### Transverse speed of sound, mean nearest-neighbour distance and minimum direct gap, computed for crystals of three elements

Listed are 11 crystals of three elements. For each, transverse speed of sound, mean nearest-neighbour distance and minimum direct gap were calculated with PW91, using VASP 6.6.1.

| crystal | transverse speed of sound (km/s) | mean nearest-neighbour distance (Å) | minimum direct gap (eV) |
|---|---|---|---|
| CsCdCl3 (cubic perovskite) | 1.9 | 2.88 | 2.1 |
| RbCdCl3 (cubic perovskite) | 2.0 | 2.86 | 2.3 |
| Li3AuO (Pm-3m) | 2.3 | 2.15 | 1.1 |
| TiNiSn (half-Heusler) | 3.1 | 2.58 | 1.1 |
| TiNiGe (half-Heusler) | 3.5 | 2.46 | 1.3 |
| HfPtGe (half-Heusler) | 2.2 | 2.68 | 1.1 |
| Na3AuO (Pm-3m) | 2.1 | 2.50 | 1.0 |
| GeSnO4 (Cmmm) | 4.0 | 1.96 | 0.6 |
| AlB2N3 (I-4m2) | 8.1 | 1.65 | 3.6 |
| KCdCl3 (cubic perovskite) | 2.1 | 2.84 | 2.4 |
| SiGeO4 (Cmmm) | 5.6 | 1.83 | 2.6 |

Transverse speed of sound: maximum 8.1 km/s for AlB2N3, minimum 1.9 km/s for CsCdCl3. The data show a general tendency for mean nearest-neighbour distance to fall as transverse speed of sound rises. HfPtGe departs from the tendency relative to Na3AuO: transverse speed of sound 2.2 km/s against 2.1 km/s, mean nearest-neighbour distance 2.68 Å against 2.50 Å. Its mean nearest-neighbour distance is thus larger although its transverse speed of sound is higher.